Crystals that contain cadmium: mean nearest-neighbour distance and band gap

Listed are 10 crystals that contain cadmium. For each, mean nearest-neighbour distance and band gap were calculated with PBE, using Quantum ESPRESSO.

| crystal | structure | mean nearest-neighbour distance (Å) | band gap (eV) |
|---|---|---|---|
| MgZn2Cd2S5 | R3m | 2.434 | 1.43 |
| ZnCd4S5 | Imm2 | 2.486 | 1.11 |
| Zn3Cd3TeSe3S2 | P31m | 2.492 | 0.84 |
| Zn3CdTe2S2 | P-4m2 | 2.525 | 0.77 |
| Cd4SeS3 | P-43m | 2.589 | 0.83 |
| Cd4Te3Se | R3m | 2.798 | 0.28 |
| Cd4Hg3Te6Se | R3m | 2.836 | 0.00 |
| CdAg2 | Immm | 2.964 | 0.00 |
| AlCd | R-3m | 2.989 | 0.00 |
| CdHg2 | I4/mmm | 3.196 | 0.00 |

Mean nearest-neighbour distance and band gap tend to move in opposite directions across the table. Cd4SeS3 and Zn3CdTe2S2 do not follow this tendency. The mean nearest-neighbour distance of Cd4SeS3 is larger (2.589 Å vs. 2.525 Å), yet its band gap is larger than that of Zn3CdTe2S2 (0.83 eV vs. 0.77 eV). Mean band gap: 1.00 eV for the 5 crystals that contain sulfur, 0.06 eV for the rest.